Table of elastic constant C44, longitudinal speed of sound, Young's modulus and transverse speed of sound for crystals that contain copper

The table below gives the elastic constant C44, longitudinal speed of sound, Young's modulus and transverse speed of sound of 15 crystals that contain copper, all calculated with PET-OMAD-S in UPET 0.3.1.

| crystal | structure | C44 (GPa) | longitudinal speed of sound (km/s) | Young's modulus (GPa) | transverse speed of sound (km/s) |
|---|---|---|---|---|---|
| CuPtMo6 | Pm-3 | 80.21 | 5.8 | 273 | 2.972 |
| TiAl2Cu | R3m | 52.67 | 5.7 | 100 | 2.845 |
| TiAlCu2 | Heusler | 93.63 | 5.6 | 134 | 2.820 |
| YCuAsP | P4/nmm | 50.12 | 5.4 | 148 | 3.066 |
| NbCu | P4/mmm | 95.66 | 5.1 | 145 | 2.445 |
| Li2CuPS4 | I-4 | 29.62 | 5.1 | 48 | 2.585 |
| Cu2GeSnP4 | I-4 | 28.86 | 4.9 | 56 | 2.072 |
| MgCu3 | R-3m | 39.76 | 4.6 | 84 | 2.127 |
| Cu3Pt | Cu3Au type | 91.42 | 4.5 | 162 | 2.144 |
| Li2CuSn | F-43m | 52.11 | 4.2 | 76 | 2.346 |
| KCuO | I4/mmm | 8.68 | 4.1 | 43 | 2.222 |
| HfZnCu2 | Heusler | 56.58 | 4.1 | 99 | 1.818 |
| TaCu3S4 | P-43m | 17.96 | 3.8 | 62 | 2.177 |
| InCu2Au | P-3m1 | 41.81 | 3.5 | 68 | 1.442 |
| InCuAu2Bi | P3m1 | 11.04 | 2.8 | 29 | 0.887 |

No crystal in the table exceeds the longitudinal speed of sound of CuPtMo6, which is 5.8 km/s, and none falls below that of InCuAu2Bi, which is 2.8 km/s. Crystals with a higher transverse speed of sound tend to have a higher longitudinal speed of sound as well, although the relation is not strict. Compared with Cu2GeSnP4, KCuO has the higher transverse speed of sound (2.222 km/s against 2.072 km/s) and yet the lower longitudinal speed of sound (4.1 km/s against 4.9 km/s). A further exception is found in YCuAsP and TiAl2Cu. Although the transverse speed of sound of YCuAsP is higher, at 3.066 km/s compared with 2.845 km/s, its longitudinal speed of sound (5.4 km/s) is lower than that of TiAl2Cu (5.7 km/s).